Crystals of space group I-42m, calculated density and effective hole mass

This table holds calculated density and effective hole mass for 14 crystals of space group I-42m. The method was PBE, and the program was VASP 6.6.1. Mean atomic mass comes from the formula, not from the calculations.

```
crystal,density (g/cm³),mean atomic mass (u),hole mass (mₑ)
ZrHf2SnO8,8.4,57.91,1.587
CaHf2PbO6,8.5,70.03,1.422
NaMn2InTe4,4.5,94.76,1.388
NaScZr2O6,4.5,34.64,1.305
NaScHf2O6,6.9,52.09,1.248
NaLaHf2O6,7.6,61.49,1.225
YScAl2O6,4.7,28.38,1.112
LuYAl2O6,6.8,41.38,1.035
Li3AsTe4,4.1,75.77,0.711
MgGa2Se4,4.4,68.52,0.697
Li2Cu2SnS4,3.5,43.10,0.298
ZnIn2Se4,5.1,87.27,0.263
Si7Ge,2.7,33.65,0.204
Si7Sn,3.0,39.41,0.199
```

A higher density usually goes with a larger effective hole mass in this table. The trend fails for LuYAl2O6 against NaMn2InTe4. Density: 6.8 g/cm³ and 4.5 g/cm³. Effective hole mass: 1.035 mₑ and 1.388 mₑ. The effective hole mass of LuYAl2O6 is smaller despite the higher density. Mean density: 7.8 g/cm³ for the 4 crystals that contain hafnium, 4.3 g/cm³ for the others.